We calculated the band gap, volume per atom and density of 9 crystals of space group Fm-3m that contain phosphorus with PBEsol as implemented in GPAW 26.7.0, and the table that follows reports the values obtained.

| crystal | band gap (eV) | volume per atom (Å³) | density (g/cm³) |
|---|---|---|---|
| ScPb2PS6 | 0.000 | 20.48 | 5.535 |
| ScPb2PSe6 | 0.000 | 24.29 | 6.592 |
| ScPb2PTe6 | 0.000 | 30.59 | 6.818 |
| Na3P | 0.637 | 20.77 | 1.997 |
| K3P | 0.940 | 30.15 | 2.041 |
| Sr2InPO6 | 1.440 | 11.42 | 6.066 |
| Li3P | 1.465 | 13.06 | 1.646 |
| Ba2BiPO6 | 2.631 | 13.49 | 7.516 |
| NaPF6 | 7.169 | 15.11 | 2.308 |

The volume per atom and the band gap broadly move in opposite directions, so that crystals whose volume per atom is larger usually have a smaller band gap. An exception to the trend appears when K3P is compared with ScPb2PS6. The volume per atom of K3P, 30.15 Å³, is larger than that of ScPb2PS6, 20.48 Å³, and still its band gap is larger, 0.940 eV against 0.000 eV. If only the 3 crystals that contain lead are considered, the average volume per atom is 25.12 Å³, whereas the other crystals give an average of 17.33 Å³. The calculated volume per atom reaches its largest value for ScPb2PTe6, namely 30.59 Å³, and its smallest for Sr2InPO6, namely 11.42 Å³.